## Computed band gaps in crystals that contain yttrium

The table below lists the band gaps of 10 crystals that contain yttrium, which I calculated with PW91 in Quantum ESPRESSO 7.5. I used structures that had been relaxed beforehand with PBE. The mean atomic mass did not need a calculation and simply followed from the chemical formula.

```
crystal     structure  band gap (eV)  mean atomic mass (u)
Y5InN6           C2/m            0.8                  53.6
YBi2             Cmce            0.0                 169.0
YScO3            R-3c            3.4                  36.4
YAlInN3          I4mm            0.9                  45.5
YGaInN3          I4mm            0.0                  52.6
YAlOs3Si     P6_3/mmc            0.0                 119.1
Y2Sc3In2N7       Imm2            1.0                  45.7
YTaS2            R-3m            0.0                  83.5
Y3Sc2GaN6        P3m1            0.4                  42.5
Y2Sc3Ga2N7       Imm2            0.8                  39.3
```

The 4 crystals that contain scandium had a mean band gap of 1.4 eV, against 0.3 eV for the rest. Crystals with a larger band gap mostly had a lower mean atomic mass. Y2Sc3In2N7 and Y2Sc3Ga2N7 did not fit this. The band gap of Y2Sc3In2N7 was larger (1.0 eV against 0.8 eV), but its mean atomic mass was higher, 45.7 u against 39.3 u.